### Table of formation energy and band gap for a set of crystals of space group R3m that contain arsenic

This report covers 7 crystals of space group R3m that contain arsenic. Their formation energy and band gap were obtained from rSCAN calculations carried out in VASP 6.6.1 and are given in the following table.

| crystal | formation energy (eV/atom) | band gap (eV) |
|---|---|---|
| AlBSbAs | 0.285 | 0.00 |
| AlSbAsN | 0.348 | 0.26 |
| Tl3AsSe3 | −0.379 | 0.98 |
| Tl3AsS3 | −0.399 | 1.32 |
| Tl3AsO3 | −0.957 | 1.49 |
| Al3Ga2As3P2 | −0.597 | 1.57 |
| Al3GaAs2P2 | −0.645 | 1.59 |

The values of band gap are bounded by those of Al3GaAs2P2 and AlBSbAs, at 1.59 eV and 0.00 eV respectively. In general, the higher the formation energy, the smaller the band gap, with some exceptions. This does not hold for AlSbAsN and AlBSbAs. The formation energy is 0.348 eV/atom for AlSbAsN and 0.285 eV/atom for AlBSbAs, while the band gap is 0.26 eV and 0.00 eV, so the band gap of AlSbAsN is larger.